The table below lists density of states near the Fermi level, change in volume per atom and distance to the site's neighbours for 14 point defects in crystals that contain boron, calculated with PBE in CP2K.

| crystal | crystal structure | defect | DOS within 0.4 eV of the Fermi level (states/eV per atom) | change in volume (%) | mean distance to neighbours (Å) |
|---|---|---|---|---|---|
| WB | I4_1/amd | 25% P | 0.40 | 13.90 | 2.507 |
| LuNi2B2C | I4/mmm | 10% Al | 0.43 | 1.61 | 2.209 |
| HfTiBN | R3m | 14.3% C | 0.26 | 0.42 | 2.246 |
| YB2C2 | P4/mbm | Sr-doped, cell of 40 atoms | 0.16 | 1.96 | 2.785 |
| WB2 | P6_3/mmc | 12.5% Al | 0.40 | 11.66 | 2.150 |
| LaB6 | Pm-3m | 8.33% Al | 0.13 | 10.62 | 2.031 |
| ScRh3B | Pm-3m | 12.5% Ti | 0.50 | −0.44 | 2.850 |
| MoB2 | P6_3/mmc | 12.5% C | 0.42 | −0.98 | 1.707 |
| OsB2 | Pmmn | 6.25% C | 0.26 | −0.41 | 1.806 |
| Al2B3Sb5 | Imm2 | 20% Te | 0.20 | 1.10 | 2.358 |
| AlInBAs3 | P3m1 | Hg-doped, cell of 24 atoms | 0.11 | −1.15 | 2.614 |
| YNi2B2C | I4/mmm | 10% Cu | 0.43 | 0.70 | 2.169 |
| LaRh2B2C | I4/mmm | Lu-doped, cell of 30 atoms | 0.36 | −1.57 | 2.632 |
| LaRu3B2 | P6/mmm | 16.7% Y | 0.73 | −0.54 | 3.161 |

Across these crystals, change in volume per atom and distance to the site's neighbours vary without a clear connection.